Calculated density of states near the Fermi level, outward shift of the neighbours, maximum shift of a host atom and defect formation energy for point defects in crystals that contain carbon

Calculated values of density of states near the Fermi level, outward shift of the neighbours, maximum shift of a host atom and defect formation energy for 13 point defects in crystals that contain carbon follow. Method: PBEsol, program: VASP 6.6.1.

| crystal | crystal structure | defect | DOS within 0.4 eV of the Fermi level (states/eV per atom) | mean outward shift of neighbours (Å) | max. shift of a host atom (Å) | defect formation energy (eV) |
|---|---|---|---|---|---|---|
| Si4GeC3 | Pm | Si vacancy (site 4 of 8), cell of 31 atoms | 0.141 | 0.093 | 0.432 | 1.0 |
| Ti2CN | R-3m | Ti vacancy (next to 3 C and 3 N), cell of 31 atoms | 0.265 | 0.062 | 0.100 | 6.3 |
| MgBC | P-6m2 | B vacancy, cell of 35 atoms | 0.142 | 0.192 | 0.281 | 1.9 |
| ZrC | rock salt | C vacancy, cell of 31 atoms | 0.226 | 0.078 | 0.078 | 1.1 |
| TiTa3C4 | Cmmm | Ti-on-Ta antisite (site 2 of 2), cell of 32 atoms | 0.309 | -0.017 | 0.020 | -0.7 |
| TaNb2CN2 | P-6m2 | Nb vacancy, +1.5% biaxial strain in the (0001) plane, cell of 23 atoms | 0.330 | 0.126 | 0.149 | 4.3 |
| YC2 | I4/mmm | Y vacancy, cell of 23 atoms | 0.209 | 0.047 | 0.058 | 4.7 |
| HfTaNbC3 | Imm2 | Ta vacancy, cell of 29 atoms | 0.260 | 0.088 | 0.121 | 6.0 |
| TiCrC2 | R-3m | Ti-on-Cr antisite, cell of 28 atoms | 0.506 | 0.041 | 0.043 | -1.7 |
| HfTiC2 | R-3m | Hf vacancy, cell of 27 atoms | 0.283 | 0.066 | 0.068 | 9.2 |
| WSiC2 | P3m1 | Si vacancy (site 1 of 2), cell of 31 atoms | 0.389 | 0.198 | 0.226 | 6.0 |
| TiWCS | P-6m2 | S vacancy (next to 6 W), cell of 31 atoms | 0.391 | 0.001 | 0.079 | 0.9 |
| HfTaC2 | R-3m | Hf vacancy, cell of 27 atoms | 0.215 | 0.059 | 0.083 | 6.6 |

The maximum shift of a host atom and the outward shift of the neighbours tend to increase together across the table. The trend breaks for the Si vacancy in Si4GeC3 and the Si vacancy in WSiC2. Although the maximum shift of a host atom of the Si vacancy in Si4GeC3 is larger, at 0.432 Å against 0.226 Å, its outward shift of the neighbours of 0.093 Å is smaller than the 0.198 Å of the Si vacancy in WSiC2.